## Crystals that contain tin: volumes per atom

For 7 crystals that contain tin, the volumes per atom were calculated at the MACE-MPA-0 level in MACE 0.3.16. The results are tabulated below. Unlike the other columns, the mean atomic mass came directly from the composition.

\begin{tabular}{lrrr}
\hline
crystal & structure & mean atomic mass (u) & volume per atom (Å³) \\
\hline
TiVCo4Sn2 & P4/mmm & 71.50 & 13.684 \\
ZrCd2SnO6 & P4/mmm & 53.07 & 13.736 \\
Ag3Sn & Cu3Au type & 110.58 & 19.585 \\
SnPb2O4 & I4/mmm & 85.30 & 15.688 \\
InNiSn2 & P-6m2 & 102.73 & 23.000 \\
Si4Sn3C & Pm & 60.06 & 22.333 \\
Si3Ge4Sn & Pmm2 & 61.69 & 23.272 \\
\hline
\end{tabular}

Si3Ge4Sn came out with the largest volume per atom, 23.272 Å³. At the other end, TiVCo4Sn2 gave 13.684 Å³. The data showed no consistent trend between the mean atomic mass and the volume per atom.